## Computed longitudinal speed of sound, formation energy and elastic constant C12 of crystals of four elements

The table lists 8 crystals of four elements with their longitudinal speed of sound, formation energy and elastic constant C12. All values were calculated with PET-OMat-S in UPET 0.3.1.

| crystal | structure | longitudinal speed of sound (km/s) | formation energy (eV/atom) | C12 (GPa) |
|---|---|---|---|---|
| TiTaNbC3 | I4mm | 7.589 | -0.72 | 203.6 |
| TiTaVC3 | I4mm | 7.821 | -0.67 | 190.3 |
| HfTi2CN2 | I4/mmm | 7.642 | -1.47 | 150.2 |
| DyLuIr6B4 | P6/mmm | 5.082 | -0.69 | 124.9 |
| Co2NiRuSi8 | R3m | 6.420 | -0.39 | 112.3 |
| GaIn2As2P5 | R3m | 4.404 | -0.01 | 66.6 |
| MgHg4Te2Se3 | R3m | 2.874 | -0.35 | 29.2 |
| LiSnTeSe | R3m | 3.298 | -0.60 | 27.8 |

The elastic constant C12 ranges from 27.8 GPa for LiSnTeSe to 203.6 GPa for TiTaNbC3. The elastic constant C12 and the longitudinal speed of sound tend to rise together. Where the elastic constant C12 is higher, the longitudinal speed of sound is mostly higher too. TiTaNbC3 and TiTaVC3 form an exception. The elastic constant C12 of TiTaNbC3 is 203.6 GPa, against 190.3 GPa for TiTaVC3. The longitudinal speed of sound of TiTaNbC3 is 7.589 km/s, which is lower than the 7.821 km/s of TiTaVC3. A mean elastic constant C12 of 181.4 GPa holds for the 3 crystals that contain carbon. The remaining crystals give a mean of 72.2 GPa.